## Crystals that contain platinum: degree of spin polarisation near the Fermi level and net spin moment per atom

The table lists degree of spin polarisation near the Fermi level and net spin moment per atom for 12 crystals that contain platinum, calculated with r2SCAN+rVV10 in VASP. The crystal structures were relaxed beforehand with PBE.

```
crystal      structure  degree of spin polarisation (%)  net moment per atom (μB)
FeNiPdPt          Pmmm                            61.62                      1.26
Fe2PdPt         I4/mmm                            57.84                      1.78
Fe2NiPtB2         Fmm2                            47.76                      0.88
Ni2PdPt           P2/m                            46.99                      0.59
AlCoPt            P3m1                            42.86                      0.48
CoCu2Pt           P2/m                            39.85                      0.55
FeCoNiPt          Pmmm                            38.82                      1.50
Co3PtTe4          P2/m                            23.32                      0.46
Al4CoNi2Pt      I4/mmm                            12.43                      0.20
Hf2CoPt3Si4       C222                            12.08                      0.12
VPtSi            P-62m                             7.46                      0.51
PtMoSe4           Cmmm                             2.28                      0.17
```

The table shows a tendency toward a higher degree of spin polarisation near the Fermi level in crystals with a larger net spin moment per atom. Compare FeCoNiPt and Ni2PdPt: net spin moment per atom 1.50 μB against 0.59 μB, degree of spin polarisation near the Fermi level 38.82 % against 46.99 %. Here the larger net spin moment per atom comes with a degree of spin polarisation near the Fermi level that is lower. The same departure occurs for VPtSi relative to Co3PtTe4: with net spin moment per atom at 0.51 μB against 0.46 μB, the degree of spin polarisation near the Fermi level of VPtSi is lower, at 7.46 % against 23.32 %. The 4 crystals that contain iron have a mean net spin moment per atom of 1.35 μB, the others one of 0.39 μB. Of the crystals listed, Fe2PdPt has the largest net spin moment per atom and Hf2CoPt3Si4 the smallest.